Defect formation energy and gap between filled and empty levels across point defects in crystals that contain aluminium

The table below lists the defect formation energy and gap between filled and empty levels of 11 point defects in crystals that contain aluminium, calculated with PBE in Quantum ESPRESSO.

| crystal | crystal structure | defect | defect formation energy (eV) | gap between filled and empty levels (eV) |
|---|---|---|---|---|
| AlInO3 | P6_3/mmc | Al vacancy, cell of 29 atoms | 11.285 | 0.00 |
| AlB2N3 | Cm | N vacancy (next to 1 B), cell of 29 atoms | 4.242 | 0.44 |
| GaAlP2 | P-4m2 | Ga interstitial, cell of 33 atoms | 3.799 | 0.00 |
| Zn3AlGaO6 | R3m | Zn interstitial, cell of 34 atoms | 3.307 | 1.18 |
| AlGa3O6 | R3 | Ga-on-Al antisite, cell of 40 atoms | 2.973 | 2.96 |
| AlInAsP | R3m | Al interstitial, cell of 29 atoms | 2.757 | 0.00 |
| AlP | zinc blende | P-on-Al antisite, cell of 54 atoms | 1.659 | 0.06 |
| AlGaCu2O4 | P-3m1 | Cu vacancy, cell of 31 atoms | 1.011 | 0.00 |
| Al7GaAs4P4 | Pmm2 | As-on-P antisite (next to 4 Al), cell of 32 atoms | 0.282 | 1.30 |
| AlInSbAs | R3m | Al-on-In antisite, cell of 28 atoms | -0.247 | 0.00 |
| AlGa2As3 | Cm | O interstitial, −1.6% biaxial strain in the (10-10) plane, cell of 25 atoms | -1.324 | 0.63 |

Knowing the defect formation energy of a crystal in this table tells you little about its gap between filled and empty levels.